## Elastic constant C11, elastic constant C12 and effective hole mass across crystals of three elements

For 6 crystals of three elements I calculated the elastic constant C11, elastic constant C12 and effective hole mass with r2SCAN, using GPAW. The results are in the table below.

```
crystal	structure	C11 (GPa)	C12 (GPa)	hole mass (mₑ)
CsGeI3	cubic perovskite	44	9	0.051
AgGaS2	I-42d	90	62	0.526
KPbBr3	cubic perovskite	51	6	0.165
CsNa2P	Heusler	50	11	0.374
GaAgTe2	I-42d	63	38	0.168
NaAlSe2	I-42d	69	25	0.637
```

The largest effective hole mass in the table belongs to NaAlSe2 (0.637 mₑ), the smallest to CsGeI3 (0.051 mₑ). I see a general tendency for a larger effective hole mass to go with a higher elastic constant C11. CsNa2P does not fit the trend. Compared with KPbBr3, its effective hole mass is larger (0.374 mₑ against 0.165 mₑ), while its elastic constant C11 is lower (50 GPa against 51 GPa).